Table of calculated gap between filled and empty levels and substitution energy: sulfur-doped crystals that contain oxygen

This table gives calculated values, not measured ones: the gap between filled and empty levels and substitution energy of 11 sulfur-doped crystals that contain oxygen, obtained with HSE06 in the unnamed code.

```
crystal    crystal structure                     defect  gap between filled and empty levels (eV)  substitution energy (eV)
SrBi2O6                P-31m  S-doped, cell of 27 atoms                                       2.0                      1.95
Ba2LaNbO6               C2/m  S-doped, cell of 40 atoms                                       4.2                      2.81
CaMoO4                I4_1/a  S-doped, cell of 24 atoms                                       3.5                      3.53
ZnGeO3                  Pnma  S-doped, cell of 40 atoms                                       3.2                      3.87
BaGeB2O6                 R-3  S-doped, cell of 40 atoms                                       5.0                      4.00
LuVO4               I4_1/amd  S-doped, cell of 36 atoms                                       3.5                      4.00
Ta2O5                   Cmmm  S-doped, cell of 42 atoms                                       2.8                      4.15
NbGaO4                  C2/m  S-doped, cell of 36 atoms                                       3.8                      4.15
SrTiO3                I4/mcm  S-doped, cell of 40 atoms                                       2.9                      4.37
Ta2VO6              P4_2/mnm  S-doped, cell of 36 atoms                                       1.4                      4.65
ZrSiO4              I4_1/amd  S-doped, cell of 48 atoms                                       5.1                      5.32
```

S-doped SrBi2O6 marks the lower end of the substitution energy values with 1.95 eV, and S-doped ZrSiO4 the upper end with 5.32 eV. Sorting by gap between filled and empty levels leaves the substitution energy without a recognizable pattern.

All defects carry no charge. Their energies assume that atoms are exchanged with the pure elements.